**Crystals of four elements: band gaps**

I ran PBE+D3(BJ) calculations in GPAW for 11 crystals of four elements, and the table gives the resulting band gaps. Structural relaxation was carried out separately, with PBE, prior to these calculations. Unlike the other columns, the mean atomic mass is taken from the formula rather than from any calculation.

| crystal | structure | band gap (eV) | mean atomic mass (u) |
|---|---|---|---|
| BaLiGaF6 | P-31c | 6.15 | 36 |
| LaLuAl2O6 | R3 | 5.09 | 46 |
| LuAlGa2O6 | Cm | 2.48 | 44 |
| Al3GaAs3P | Cm | 1.42 | 51 |
| Al2InAsP2 | P3m1 | 0.82 | 51 |
| K2Hg3Ge2Te8 | C2 | 0.70 | 123 |
| Mg2CuAuSn2 | P-4m2 | 0.00 | 91 |
| AlGaInAs3 | P3m1 | 0.00 | 73 |
| Cd2Hg2SeS3 | Amm2 | 0.00 | 100 |
| AlGa2InSb4 | Cm | 0.00 | 96 |
| Ga2InSb2P | P3m1 | 0.00 | 88 |

Crystals with a higher mean atomic mass tend to have a smaller band gap, although the trend is not strict. One departure from the trend: K2Hg3Ge2Te8 has a higher mean atomic mass than Mg2CuAuSn2 (123 u versus 91 u), while its band gap is larger (0.70 eV versus 0.00 eV). Averaged over the 4 crystals that contain indium, the band gap is 0.20 eV. For the rest of the table the mean is 2.26 eV.